**Films that contain copper and their calculated mean nearest-neighbour distance and surface energy**

Here we collect 18 films that contain copper together with their mean nearest-neighbour distance and surface energy. Every value was calculated with SevenNet-0, using SevenNet.

```
crystal         crystal structure    film  mean nearest-neighbour distance (Å)  surface energy (J/m²)
Al3CuPt(11-20)               P3m1   4.2 Å                                2.527                    1.1
Cu2O(111)                   Pn-3m   7.5 Å                                1.848                    0.7
CuAuSn2(11-20)              P-3m1   4.2 Å                                2.633                    0.5
La2YCu3O6(110)               C2/m   7.2 Å                                1.917                    0.6
Cu2HgI4(101)                I-42m   5.6 Å                                2.570                    0.1
CuRh(11-20)               WC type   4.0 Å                                2.446                    1.7
Cu3Au(111)             Cu3Au type   4.3 Å                                2.585                    1.0
LiCuO2(100)                  C2/m  12.5 Å                                1.906                    0.2
LaCu2Ge2(100)              I4/mmm   8.4 Å                                2.568                    1.0
Al3Cu(11-20)                 R-3m   5.7 Å                                2.525                    0.9
CoCu4(100)                   C2/m  14.6 Å                                2.487                    1.5
AlCuPt(010)                  Ima2  13.1 Å                                2.428                    1.1
CoCuSi2(010)               Pmc2_1  17.3 Å                                2.320                    1.4
Cu3Se2(100)               P-42_1m   6.4 Å                                2.352                    0.8
LaCu2(11-20)               P6/mmm   6.4 Å                                2.639                    0.9
InCuO2(11-20)                 R3m   5.1 Å                                1.979                    0.5
Al4CuIr(100)                 I422  12.1 Å                                2.507                    1.2
MnCu5(001)                   P2/m  19.0 Å                                2.554                    1.0
```

The surface energy is highest for CuRh(11-20), at 1.7 J/m², and lowest for Cu2HgI4(101), at 0.1 J/m². Knowing the mean nearest-neighbour distance of a crystal in this table tells us little about its surface energy. The 4 crystals that contain oxygen have a mean surface energy of 0.5 J/m², the others one of 1.0 J/m².